For 6 crystals of space group R-3, the band gaps were obtained from evGW0@r2SCAN calculations carried out in VASP, and the results are compiled below. All calculations were carried out on structures previously relaxed with HSE06+D3. The values of the mean atomic mass are derived from the composition alone and are not results of the calculations.

```
crystal  band gap (eV)  mean atomic mass (u)
SnI3              3.87                 124.9
GeI3              4.18                 113.3
SiI3              5.38                 102.2
GeBr3             5.73                  78.1
AsCl3             7.08                  45.3
GeCl3             7.11                  44.7
```

With 7.11 eV, the band gap of GeCl3 is the largest in the set. The smallest band gap, 3.87 eV, is calculated for SnI3. No crystal deviates from the inverse relation: the sequence by band gap is the sequence by mean atomic mass read backwards. For the series GeCl3 7.11 eV, GeBr3 5.73 eV, GeI3 4.18 eV, obtained by moving one element down its group, each step is accompanied by a decrease in band gap.